What you see in the table are the substitution energy, change in volume per atom and density of states near the Fermi level of 8 magnesium-doped crystals, calculated with r2SCAN using the unnamed code.

| crystal | crystal structure | defect | substitution energy (eV) | change in volume (%) | DOS within 0.4 eV of the Fermi level (states/eV per atom) |
|---|---|---|---|---|---|
| CoSi2 | fluorite | Mg-doped, cell of 24 atoms | 1.53 | 2.2 | 0.407 |
| WSi2 | I4/mmm | Mg-doped, cell of 48 atoms | 3.33 | 0.8 | 0.184 |
| LiNi2P2 | I4/mmm | Mg-doped, cell of 25 atoms | 0.22 | 0.6 | 0.484 |
| InPd3 | I4/mmm | Mg-doped, cell of 32 atoms | 0.15 | -0.5 | 0.519 |
| ScB2 | P6/mmm | Mg-doped, cell of 24 atoms | 2.31 | -0.5 | 0.255 |
| InRh | CsCl type | Mg-doped, cell of 32 atoms | -0.71 | -0.6 | 0.438 |
| Pd5GeSn | P4/mmm | Mg-doped, cell of 28 atoms | -0.18 | -0.6 | 0.228 |
| La3ScGe3 | P-6m2 | Mg-doped, cell of 28 atoms | -0.02 | -0.7 | 0.421 |

Of all the crystals here, Mg-doped WSi2 has the highest substitution energy, at 3.33 eV, and Mg-doped InRh has the lowest, at -0.71 eV. Roughly speaking, the crystals that have the larger change in volume per atom are also the ones with the higher substitution energy, though there are exceptions. One pair that breaks the pattern is Mg-doped LiNi2P2 and Mg-doped ScB2. The change in volume per atom of Mg-doped LiNi2P2 is 0.6 % and that of Mg-doped ScB2 is -0.5 %, yet the substitution energy of Mg-doped LiNi2P2, 0.22 eV, is lower than the 2.31 eV of Mg-doped ScB2.